We calculated the minimum optical phonon frequency and formation energy of 8 crystals of two elements with r2SCAN, using the unnamed code, and collect the results here.

| crystal | structure | min. optical phonon at Γ (cm⁻¹) | formation energy (eV/atom) |
|---|---|---|---|
| LaZn2 | P6/mmm | 116.5 | −0.37 |
| Pd2Si | P-62m | 38.9 | −0.69 |
| LaAu | Cmcm | 60.2 | −0.91 |
| CoNi3 | Cu3Au type | 214.8 | 0.01 |
| MoB2 | P6/mmm | 285.4 | −0.27 |
| BN | wurtzite | 487.3 | −1.30 |
| Al3Pd2 | P-3m1 | 148.5 | −0.81 |
| Cu3Sn | P6_3/mmc | 85.5 | 0.03 |

Knowing the formation energy of a crystal here tells you little about its minimum optical phonon frequency. The formation energy is highest for Cu3Sn, with 0.03 eV/atom, and lowest for BN, with −1.30 eV/atom.